### Calculated bulk modulus and Poisson's ratio of crystals that contain palladium

The following table holds calculated values of the bulk modulus and Poisson's ratio for 11 crystals that contain palladium. The calculations were done with EAM in LAMMPS 22 Jul 2025.

```json
[
  {"crystal": "Cu7Pd", "structure": "Fm-3m", "bulk modulus (GPa)": 125.60, "Poisson's ratio": 0.37},
  {"crystal": "CoNi4PdPt2", "structure": "Pmmm", "bulk modulus (GPa)": 201.00, "Poisson's ratio": 0.37},
  {"crystal": "Ni3Pd2", "structure": "C2/m", "bulk modulus (GPa)": 149.98, "Poisson's ratio": 0.36},
  {"crystal": "FeCoPd", "structure": "P3m1", "bulk modulus (GPa)": 165.27, "Poisson's ratio": 0.36},
  {"crystal": "Co2Ni4PdPt", "structure": "Pmmm", "bulk modulus (GPa)": 186.56, "Poisson's ratio": 0.35},
  {"crystal": "CoNi3Pd2", "structure": "C2", "bulk modulus (GPa)": 147.90, "Poisson's ratio": 0.35},
  {"crystal": "Co4Ag3Pd", "structure": "R-3m", "bulk modulus (GPa)": 166.59, "Poisson's ratio": 0.35},
  {"crystal": "Ni2Pd", "structure": "C2/c", "bulk modulus (GPa)": 147.93, "Poisson's ratio": 0.35},
  {"crystal": "Fe2Co2Ni3Pd", "structure": "Pmm2", "bulk modulus (GPa)": 151.92, "Poisson's ratio": 0.34},
  {"crystal": "Fe2Ni8PdPt", "structure": "Pm", "bulk modulus (GPa)": 172.95, "Poisson's ratio": 0.34},
  {"crystal": "Fe14CoPd", "structure": "Pm-3m", "bulk modulus (GPa)": 175.63, "Poisson's ratio": 0.31}
]
```

Of all crystals listed, CoNi4PdPt2 has the highest bulk modulus, at 201.00 GPa, and Cu7Pd the lowest, at 125.60 GPa. Within this table, the bulk modulus gives no clear indication of the Poisson's ratio. The mean bulk modulus is 186.84 GPa among the 3 crystals that contain platinum and 153.85 GPa among the others.